Crystals that contain nitrogen compared by minimum optical phonon frequency, formation energy and mean nearest-neighbour distance

Using PBEsol as implemented in VASP, we obtain the minimum optical phonon frequency, formation energy and mean nearest-neighbour distance of 13 crystals that contain nitrogen, shown in the table. The calculations do not produce the mean atomic mass, which follows from the chemical formula.

```
crystal             min. optical phonon at Γ (cm⁻¹)  formation energy (eV/atom)  mean nearest-neighbour distance (Å)  mean atomic mass (u)
YGaN2 (P-3m1)                               -223.27                       -0.90                                 2.27                 46.66
Au2HgN (P4/mmm)                              -82.38                        0.84                                 2.20                152.13
CaAlNO (Pmc2_1)                              124.96                       -2.09                                 1.94                 24.27
YSc2GaN4 (C2/m)                              -88.48                       -1.46                                 2.21                 38.07
Li3AlN2 (I4_1/amd)                          -251.62                       -0.51                                 1.88                 12.64
Al2InSbN2 (I-4m2)                             79.29                       -0.23                                 2.09                 53.09
Hf3Ge3N8 (R-3m)                               28.80                       -0.84                                 1.97                 61.82
Lu2YN3 (Immm)                                116.41                       -2.00                                 2.35                 80.14
Hf2N2O (I4/mmm)                              170.68                       -2.34                                 2.01                 80.20
Hf3AlN2 (Immm)                               -88.67                       -0.98                                 2.23                 98.41
Y3TiN4 (Cmmm)                                 87.08                       -1.80                                 2.28                 46.33
MgZnNF (P-6m2)                               135.57                       -1.31                                 2.03                 30.67
ScAl2InN4 (P4mm)                              52.95                       -1.04                                 2.01                 33.72
```

With 170.68 cm⁻¹, Hf2N2O tops the table in minimum optical phonon frequency, and Li3AlN2 comes last with -251.62 cm⁻¹. The formation energy mostly decreases as the minimum optical phonon frequency increases: a higher minimum optical phonon frequency usually comes with a lower formation energy. Compared with YSc2GaN4, Al2InSbN2 has a higher minimum optical phonon frequency (79.29 cm⁻¹ against -88.48 cm⁻¹) but a higher formation energy (-0.23 eV/atom against -1.46 eV/atom), contrary to the trend. A negative frequency in this table stands for an imaginary mode and indicates that the crystal is not stable in the structure considered.